# Density and lattice parameter a across a set of crystals with the bcc structure

For 8 crystals with the bcc structure the table gives density and lattice parameter a. The numbers were calculated with B3LYP, run in VASP.

| crystal | density (g/cm³) | a (Å) |
|---|---|---|
| Bi | 10.77 | 4.0088 |
| Sb | 7.21 | 3.8275 |
| Hf | 13.25 | 3.5498 |
| Li | 0.57 | 3.4317 |
| Al | 2.55 | 3.2734 |
| Ti | 4.59 | 3.2607 |
| Zn | 6.64 | 3.1982 |
| W | 18.82 | 3.1892 |

Bi has the largest lattice parameter a in the table, 4.0088 Å, while W has the smallest, 3.1892 Å. Knowing the lattice parameter a here tells you little about the density. With lattice parameter a values of 3.1982 Å and 3.1892 Å, Zn and W are close. Their densities, 6.64 g/cm³ and 18.82 g/cm³, are far apart.